**Films with (010) faces that contain phosphorus: ionisation energy and minimum direct gap**

The table below lists the ionisation energy and minimum direct gap of 12 films with (010) faces that contain phosphorus, which we calculate with HSE06 in VASP. We relax the crystal structures with r2SCAN before these calculations.

| crystal | crystal structure | film | ionisation energy (eV) | minimum direct gap (eV) |
|---|---|---|---|---|
| AlGaIn2P4(010) | Cm | 10.0 Å | 5.803 | 2.15 |
| Al3GaIn2As3P3(010) | Cm | 12.1 Å | 5.669 | 2.22 |
| AlIn2SbP2(010) | Imm2 | 4.3 Å | 4.889 | 1.64 |
| Al4Sb2AsP(010) | Cm | 10.4 Å | 5.402 | 1.47 |
| OsP2(010) | Pnnm | 11.8 Å | 5.918 | 1.31 |
| In5AsP3N(010) | Imm2 | 8.2 Å | 5.310 | 0.98 |
| In3SbP2(010) | Imm2 | 6.4 Å | 4.905 | 1.23 |
| MgGeP2(010) | Pna2_1 | 4.1 Å | 6.252 | 2.33 |
| TaNbP2(010) | Pc | 14.1 Å | 4.031 | 0.26 |
| AlGa3PN3(010) | Cm | 5.0 Å | 5.934 | 2.38 |
| Al5SbAs2P2(010) | Imm2 | 6.0 Å | 5.269 | 0.87 |
| In3SbAsP(010) | Cm | 6.6 Å | 5.274 | 1.45 |

At the top of the range for ionisation energy stands MgGeP2(010) with 6.252 eV. At the bottom stands TaNbP2(010) with 4.031 eV. The table shows a tendency for ionisation energy and minimum direct gap to rise together. Compare In5AsP3N(010) with AlIn2SbP2(010): In5AsP3N(010) has the higher ionisation energy, 5.310 eV against 4.889 eV, while its minimum direct gap of 0.98 eV is smaller than the 1.64 eV of AlIn2SbP2(010). The tendency also fails for OsP2(010) and Al3GaIn2As3P3(010). OsP2(010) reaches a higher ionisation energy than Al3GaIn2As3P3(010), 5.918 eV against 5.669 eV, and still ends up with a smaller minimum direct gap: 1.31 eV compared with 2.22 eV. OsP2(010) and AlGa3PN3(010) show that a similar ionisation energy (5.918 eV and 5.934 eV) can go with clearly different minimum direct gaps (1.31 eV and 2.38 eV).